The table covers 9 point defects in crystals that contain phosphorus. Each row gives outward shift of the neighbours and defect formation energy as calculated with PBE, using CP2K.

```
crystal,crystal structure,defect,mean outward shift of neighbours (Å),defect formation energy (eV)
Ga3InAsP3,P3m1,"P-on-As antisite, cell of 32 atoms",-0.062,-0.15
Rb6AsP,P-6m2,"Rb vacancy (next to 3 As, 1 P and 7 Rb), cell of 23 atoms",-0.210,0.48
KInP2S7,C2,"S vacancy (site 2 of 4), cell of 32 atoms",-0.303,0.85
GaP,R-3m,"P-on-Ga antisite, +0.75% biaxial strain in the (0001) plane, cell of 28 atoms",0.041,1.58
In2AsP,P-4m2,"P-on-In antisite, cell of 32 atoms",-0.127,2.02
Al3GaSb2P2,P-4m2,"P-on-Al antisite (next to 2 P and 2 Sb), cell of 32 atoms",0.041,2.10
In4Sb3P,Pmm2,"Sb vacancy (site 1 of 2), cell of 31 atoms",-0.167,2.13
AlInAsP,Pm,"In-on-As antisite (site 2 of 3), cell of 24 atoms",0.148,2.69
In4As3P,Amm2,"In vacancy (next to 4 As), cell of 31 atoms",-0.344,3.15
```

Here the outward shift of the neighbours and the defect formation energy seem unrelated, at least in any way the table makes clear. The defect formation energy hardly separates the P-on-Al antisite in Al3GaSb2P2 (2.10 eV) from the Sb vacancy in In4Sb3P (2.13 eV), while the outward shift of the neighbours does: 0.041 Å for the P-on-Al antisite in Al3GaSb2P2, -0.167 Å for the Sb vacancy in In4Sb3P.

All defects here are neutral. Their energies assume that atoms are exchanged with the pure elements.